Calculated values of mean nearest-neighbour distance, surface energy and ionisation energy for 11 films with (100) faces follow. All runs used LDA in CP2K.

```
crystal,crystal structure,film,mean nearest-neighbour distance (Å),surface energy (J/m²),ionisation energy (eV)
CaZnBiF(100),P4/nmm,4.2 Å,2.3981,0.5,3.3
In3SbAsP(100),Imm2,6.5 Å,2.6110,0.6,4.8
Al2InSbAs2(100),Imm2,6.3 Å,2.5052,0.8,5.0
Sc2GeTe4(100),I-4m2,5.8 Å,2.7369,0.3,5.1
Sn2SeS(100),Pmn2_1,6.2 Å,2.5213,0.6,5.2
GaInSeS(100),Pmn2_1,3.9 Å,2.4483,0.3,5.6
AlGaInN3(100),P2_1,9.8 Å,1.8919,2.1,5.7
ZnCd4Se2S3(100),Imm2,4.1 Å,2.3879,0.4,6.0
SnSiO4(100),Pmn2_1,4.4 Å,1.7232,2.2,7.2
CaSO4(100),Cmcm,3.5 Å,1.6243,0.5,7.4
SiO2(100),rutile,6.4 Å,1.7174,1.7,9.2
```

Ionisation energy and mean nearest-neighbour distance mostly move in opposite directions here. Compare Sc2GeTe4(100) and CaZnBiF(100): the ionisation energy is 5.1 eV against 3.3 eV, the mean nearest-neighbour distance 2.7369 Å against 2.3981 Å, so Sc2GeTe4(100) combines a higher ionisation energy with a mean nearest-neighbour distance that is larger. The ionisation energy is highest for SiO2(100) (9.2 eV) and lowest for CaZnBiF(100) (3.3 eV). Mean ionisation energy: 7.9 eV for the 3 crystals that contain oxygen, 5.1 eV for the rest.